This table holds calculated maximum gap near the Fermi level and maximum atomic spin moment for 7 point defects in crystals that contain silicon. The method was PBEsol, and the program was CP2K. The structures used here had been relaxed with HSE06.

```
crystal	crystal structure	defect	max. gap near the Fermi level (eV)	max. spin moment of an atom (μB)
SiN2	Pa-3	Rh-doped, cell of 48 atoms	3.6	0.46
SiO2	P3_221	Mg-doped, cell of 27 atoms	4.6	0.48
ZnCu2SiS4	Pmn2_1	In-doped, cell of 32 atoms	0.4	0.40
ZrSiO4	I4_1/amd	Bi-doped, cell of 48 atoms	2.3	0.42
Si3N4	P6_3/m	Pd-doped, cell of 42 atoms	2.5	0.73
MgSiO3	C2/c	Bi-doped, cell of 40 atoms	2.8	0.35
BaSi2	Pnma	Fe-doped, cell of 48 atoms	0.3	3.31
```

In these data, maximum gap near the Fermi level does not follow maximum atomic spin moment in any clear way. Of all entries, Fe-doped BaSi2 has the largest maximum atomic spin moment (3.31 μB) and Bi-doped MgSiO3 the smallest (0.35 μB).